# Crystals that contain niobium: refractive index and effective hole mass

The following table contains calculated refractive index and effective hole mass for 6 crystals that contain niobium. The calculations used r2SCAN+D3(BJ)-ATM as implemented in the unnamed code. Unlike the other columns, the mean atomic mass is obtained directly from the formula and not from the calculations.

| crystal | structure | long-wavelength refractive index | hole mass (mₑ) | mean atomic mass (u) |
|---|---|---|---|---|
| NbAlO4 | Pbcn | 2.24 | 1.48 | 30.65 |
| KLiNb2O6 | R3m | 2.16 | 1.59 | 32.78 |
| NbCu3Se4 | P-43m | 2.67 | 0.62 | 74.93 |
| NbCu3S4 | P-43m | 2.50 | 0.79 | 51.47 |
| Y2TaNbO8 | C2 | 2.10 | 1.83 | 48.30 |
| NbCu3Se2S2 | Cmm2 | 2.59 | 0.66 | 63.20 |

The order of the crystals by effective hole mass is the exact reverse of their order by refractive index, without exception. Among the crystals, the 3 that contain copper average 0.69 mₑ in effective hole mass, against 1.63 mₑ for the remainder.